Formation energy and volume per atom across a set of crystals that contain mercury

In VASP, with PBEsol, the formation energy and volume per atom were calculated for 18 crystals that contain mercury, and the table reports the results. The mean atomic mass is not a calculated result but follows from the formula. These results do not show whether each crystal can be made. Some are known only on paper.

```json
[
  {"crystal": "Cs2HgPbBr6", "structure": "P4/mmm", "formation energy (eV/atom)": -1.2665, "volume per atom (Å³)": 37.30, "mean atomic mass (u)": 115},
  {"crystal": "MgHg3Te4", "structure": "Cm", "formation energy (eV/atom)": -0.3002, "volume per atom (Å³)": 34.33, "mean atomic mass (u)": 142},
  {"crystal": "ZnCdHg4Te6", "structure": "Cm", "formation energy (eV/atom)": -0.2200, "volume per atom (Å³)": 33.32, "mean atomic mass (u)": 145},
  {"crystal": "Hg2GeSnBi3P", "structure": "P1", "formation energy (eV/atom)": 0.1315, "volume per atom (Å³)": 31.42, "mean atomic mass (u)": 156},
  {"crystal": "HgPbTeS", "structure": "Pmm2", "formation energy (eV/atom)": -0.1970, "volume per atom (Å³)": 28.95, "mean atomic mass (u)": 142},
  {"crystal": "HgPbTeS", "structure": "P4/mmm", "formation energy (eV/atom)": -0.2272, "volume per atom (Å³)": 26.93, "mean atomic mass (u)": 142},
  {"crystal": "Cd3HgS4", "structure": "Pm", "formation energy (eV/atom)": -0.5067, "volume per atom (Å³)": 24.99, "mean atomic mass (u)": 83},
  {"crystal": "Mg3Hg5SeS7", "structure": "P3m1", "formation energy (eV/atom)": -0.6309, "volume per atom (Å³)": 24.76, "mean atomic mass (u)": 86},
  {"crystal": "CdHg3", "structure": "I4/mmm", "formation energy (eV/atom)": 0.0040, "volume per atom (Å³)": 22.47, "mean atomic mass (u)": 179},
  {"crystal": "Cu2HgSiTeSeS2", "structure": "Cm", "formation energy (eV/atom)": -0.2823, "volume per atom (Å³)": 21.67, "mean atomic mass (u)": 78},
  {"crystal": "MgHg", "structure": "R-3m", "formation energy (eV/atom)": -0.2288, "volume per atom (Å³)": 21.44, "mean atomic mass (u)": 112},
  {"crystal": "MgZnHgSe3", "structure": "P3m1", "formation energy (eV/atom)": -0.5399, "volume per atom (Å³)": 20.64, "mean atomic mass (u)": 88},
  {"crystal": "CaLiAlHg", "structure": "F-43m", "formation energy (eV/atom)": -0.3178, "volume per atom (Å³)": 19.59, "mean atomic mass (u)": 69},
  {"crystal": "BeHgS2", "structure": "P6_3mc", "formation energy (eV/atom)": -0.4884, "volume per atom (Å³)": 19.22, "mean atomic mass (u)": 68},
  {"crystal": "CoHgSeO", "structure": "P3m1", "formation energy (eV/atom)": -0.2761, "volume per atom (Å³)": 16.93, "mean atomic mass (u)": 89},
  {"crystal": "Zn2CdHg3O6", "structure": "P3m1", "formation energy (eV/atom)": -0.7299, "volume per atom (Å³)": 15.13, "mean atomic mass (u)": 78},
  {"crystal": "MgCdHgO3", "structure": "Cm", "formation energy (eV/atom)": -1.3025, "volume per atom (Å³)": 14.98, "mean atomic mass (u)": 64},
  {"crystal": "AlGaHg2O4", "structure": "P-3m1", "formation energy (eV/atom)": -1.5728, "volume per atom (Å³)": 12.59, "mean atomic mass (u)": 70}
]
```

In general, a higher mean atomic mass goes with a larger volume per atom in this table. The tendency does not hold for CdHg3 and Cs2HgPbBr6. Of the two, CdHg3 has the higher mean atomic mass (179 u against 115 u), while its volume per atom is smaller: 22.47 Å³ against 37.30 Å³. Averaged over the 4 crystals that contain oxygen, the volume per atom comes to 14.91 Å³. For the others the mean is 26.22 Å³. The largest volume per atom in the table belongs to Cs2HgPbBr6 (37.30 Å³), the smallest to AlGaHg2O4 (12.59 Å³).